**Crystals that contain aluminium compared by density of states near the Fermi level and volume per atom**

We calculated the density of states near the Fermi level and volume per atom of 11 crystals that contain aluminium with PBE, using GPAW 26.7.0, and collect the values below.

| crystal | DOS within 0.2 eV of the Fermi level (states/eV per atom) | volume per atom (Å³) |
|---|---|---|
| Al2NiRu (P2_1) | 0.502 | 13.4 |
| Al2Si (CdI2 type) | 0.403 | 15.7 |
| Al4Co3Ni (R3) | 0.784 | 12.2 |
| AlNiCuAu (F-43m) | 0.442 | 13.8 |
| LiYAlSi2 (Imm2) | 0.465 | 19.2 |
| AlAu (P2_1/m) | 0.273 | 17.7 |
| CaAlCuAs2 (Pmmm) | 0.356 | 26.1 |
| Al4CuIr (P4/mmm) | 0.419 | 17.1 |
| MnAl2Fe (P4/mmm) | 0.925 | 12.5 |
| AlOs2W (Heusler) | 0.716 | 14.6 |
| Al3Pt2 (P-3m1) | 0.177 | 16.4 |

The density of states near the Fermi level is highest for MnAl2Fe at 0.925 states/eV per atom and lowest for Al3Pt2 at 0.177 states/eV per atom. As the density of states near the Fermi level grows, the volume per atom tends to fall, though not in every case.

LiYAlSi2 and Al2Si go against this tendency. LiYAlSi2 has the higher density of states near the Fermi level (0.465 states/eV per atom against 0.403 states/eV per atom), yet its volume per atom, 19.2 Å³, is larger than that of Al2Si, 15.7 Å³. CaAlCuAs2 and Al3Pt2 do not follow the tendency either. CaAlCuAs2 reaches the higher density of states near the Fermi level of the two (0.356 states/eV per atom against 0.177 states/eV per atom), yet its volume per atom (26.1 Å³) is larger than that of Al3Pt2 (16.4 Å³).